## Crystals of space group Cmmm, calculated Poisson's ratio, bulk modulus and mean nearest-neighbour distance

The Poisson's ratio, bulk modulus and mean nearest-neighbour distance below were calculated for 14 crystals of space group Cmmm with PET-OMat-S, using UPET 0.3.1.

| crystal | Poisson's ratio | bulk modulus (GPa) | mean nearest-neighbour distance (Å) |
|---|---|---|---|
| Al4Ni3Pt | 0.34 | 164 | 2.526 |
| NbW | 0.38 | 230 | 2.802 |
| Fe2CoPd | 0.36 | 170 | 2.469 |
| Al6CuPt3Ir2 | 0.35 | 182 | 2.645 |
| Al6Co2NiRu3 | 0.27 | 177 | 2.536 |
| MnPt7 | 0.36 | 192 | 2.747 |
| HfVCo4Si4 | 0.30 | 183 | 2.342 |
| CdCo6Hg2Si3 | 0.31 | 154 | 2.462 |
| Mg3FeB8 | 0.17 | 162 | 1.957 |
| TaV4RuO12 | 0.29 | 202 | 1.952 |
| NbW5 | 0.31 | 272 | 2.752 |
| SiTeO4 | 0.29 | 181 | 1.879 |
| TaCrO4 | 0.31 | 205 | 1.997 |
| AgMo | 0.37 | 163 | 2.658 |

Mean nearest-neighbour distance ranges from 1.879 Å for SiTeO4 to 2.802 Å for NbW. Crystals with a larger mean nearest-neighbour distance mostly have a higher Poisson's ratio as well. Compare Al6Co2NiRu3 with TaCrO4. With 2.536 Å, Al6Co2NiRu3 has the larger mean nearest-neighbour distance (against 1.997 Å), yet its Poisson's ratio of 0.27 is lower than the 0.31 of TaCrO4. With almost equal mean nearest-neighbour distances, 1.957 Å and 1.952 Å, Mg3FeB8 and TaV4RuO12 still differ clearly in Poisson's ratio: 0.17 against 0.29.